Crystals of two elements: minimum direct gaps

None of the numbers in this table were measured. They are the minimum direct gaps of 11 crystals of two elements, computed with HSE06+D3(BJ)-ATM in the unnamed code. The atomic positions and cell shapes come from an earlier relaxation with PBE, a different method from the one used for the values themselves. The mean atomic mass in the table is not a result of the calculations. It follows directly from the chemical formula.

```
crystal,structure,minimum direct gap (eV),mean atomic mass (u)
ZnSe,P6_3mc,2.278,72
HfO2,P2_1/c,5.708,70
LaF3,Pnma,9.654,49
ZnS,P6_3mc,3.257,49
GeC,wurtzite,3.781,42
GeC,zinc blende,4.271,42
ZrO2,P2_1/c,5.239,41
ZnO,P6_3mc,2.344,41
ScN,P6_3/mmc,2.324,29
TiO2,P2_1/c,3.950,27
TiO2,I4_1/amd,3.930,27
```

There is no evident pattern connecting the mean atomic mass with the minimum direct gap among these crystals. Along TiO2 (P2_1/c) 3.950 eV, ZrO2 5.239 eV, HfO2 5.708 eV, which differ only in one element taken from successive rows of the same group, the minimum direct gap increases throughout.